# Defect formation energy and maximum gap near the Fermi level for a set of point defects in crystals that contain oxygen

The table below gives the calculated defect formation energy and maximum gap near the Fermi level of 16 point defects in crystals that contain oxygen, obtained with PBEsol in the unnamed plane-wave code.

| crystal | crystal structure | defect | defect formation energy (eV) | max. gap near the Fermi level (eV) |
|---|---|---|---|---|
| Mg2Zn3CdO6 | R3 | Mg interstitial, cell of 25 atoms | 0.781 | 0.9 |
| InAgSe2O8 | C2/m | Se interstitial, cell of 37 atoms | 0.793 | 0.9 |
| Zr3GeO8 | I-42m | Zr vacancy (8-fold site), cell of 47 atoms | 17.312 | 3.8 |
| Li5TaO5 | C2/m | Ta interstitial, cell of 34 atoms | 4.737 | 1.6 |
| ZnCdSi2O6 | R3 | Cd-on-Zn antisite, cell of 40 atoms | 0.804 | 3.0 |
| MgZnO2 | Pmc2_1 | O vacancy (site 2 of 2), cell of 31 atoms | 4.730 | 2.2 |
| Sr3GeO5 | P-43m | O interstitial, cell of 37 atoms | -0.290 | 2.4 |
| LaLuY2O6 | P3m1 | O vacancy (next to 3 La, 6 O and 3 Y), cell of 29 atoms | 6.431 | 2.5 |
| Na6S5O | P31m | S vacancy (site 2 of 3), cell of 35 atoms | 0.368 | 1.2 |
| AlGaO3 | Cm | O vacancy (next to 1 Al and 3 Ga), cell of 29 atoms | 4.945 | 2.7 |
| ZrO2 | P2_1/c | O vacancy (3-fold site), cell of 23 atoms | 0.962 | 2.9 |
| CaHf2PbO6 | Imm2 | Ca-on-Pb antisite, cell of 40 atoms | -4.160 | 3.5 |
| MgZnSn2O6 | R3 | Zn interstitial, cell of 41 atoms | 2.988 | 1.2 |
| YGaO3 | R32 | O vacancy (next to 2 Ga and 2 Y), cell of 39 atoms | 5.543 | 1.7 |
| AlGa2InO6 | Cm | Al-on-Ga antisite (6-fold site), cell of 30 atoms | -2.852 | 1.9 |
| YNbO4 | P2/c | Cu interstitial, cell of 25 atoms | 3.992 | 1.9 |

Across these crystals, the defect formation energy shows no clear trend with the maximum gap near the Fermi level. Splitting the table, the 3 crystals that contain magnesium give a mean maximum gap near the Fermi level of 1.4 eV, the remainder 2.3 eV.

Only neutral defects are considered, and atoms are exchanged with the pure elements.